**Crystals that contain bromine: net spin moments per atom**

Below you'll find the net spin moments per atom of 6 crystals that contain bromine. Everything was calculated in VASP 6.6.1 at the HSEsol level. For the structures, we started from ones relaxed with rev-vdW-DF2. Just to be clear, the mean atomic mass comes from the formula, not from the calculations.

| crystal | structure | mean atomic mass (u) | net moment per atom (μB) |
|---|---|---|---|
| NiBr3 | R-3 | 74.6 | 0.25 |
| CoNiBr4 | C2/m | 72.9 | 0.83 |
| FeBr2 | CdI2 type | 71.9 | 1.33 |
| MnBr2 | C2/m | 71.6 | 0.00 |
| CrGaS2Br2 | Pmm2 | 57.6 | 0.50 |
| CrSBr | Pmmn | 54.7 | 1.00 |

The largest net spin moment per atom in the table belongs to FeBr2, at 1.33 μB, and the smallest to MnBr2, at 0.00 μB. If you try to line up net spin moment per atom against mean atomic mass here, no pattern really shows up.